Band gaps of crystals that contain arsenic, calculated values

This brief covers 7 crystals that contain arsenic. Their band gaps, as listed in the table, were calculated with HSE06+D3(BJ) in VASP 6.6.1. The geometries were not optimised in these runs but taken from relaxations performed with r2SCAN. Unlike the other columns, the mean atomic mass is determined by the formula alone.

| crystal | structure | mean atomic mass (u) | band gap (eV) |
|---|---|---|---|
| Al8Sb3As2P3 | Pm | 51 | 1.336 |
| Si3As4 | P-43m | 55 | 0.948 |
| Ga3In2As5 | R3m | 81 | 0.594 |
| AlGa2As2N | Pm | 55 | 0.226 |
| Ga3In2SbAs3N3 | P31m | 69 | 0.000 |
| ZnAuAs | half-Heusler | 112 | 0.000 |
| In3AsPN | Cm | 77 | 0.000 |

For the 3 crystals that contain nitrogen, the band gap averages 0.075 eV. The remaining crystals average 0.720 eV. The table shows mean atomic mass and band gap moving in opposite directions: where the mean atomic mass is higher, the band gap is mostly smaller. The tendency does not hold for Ga3In2As5 compared with Ga3In2SbAs3N3. Although the mean atomic mass of Ga3In2As5 is higher, 81 u as opposed to 69 u, its band gap of 0.594 eV is larger than the 0.000 eV of Ga3In2SbAs3N3.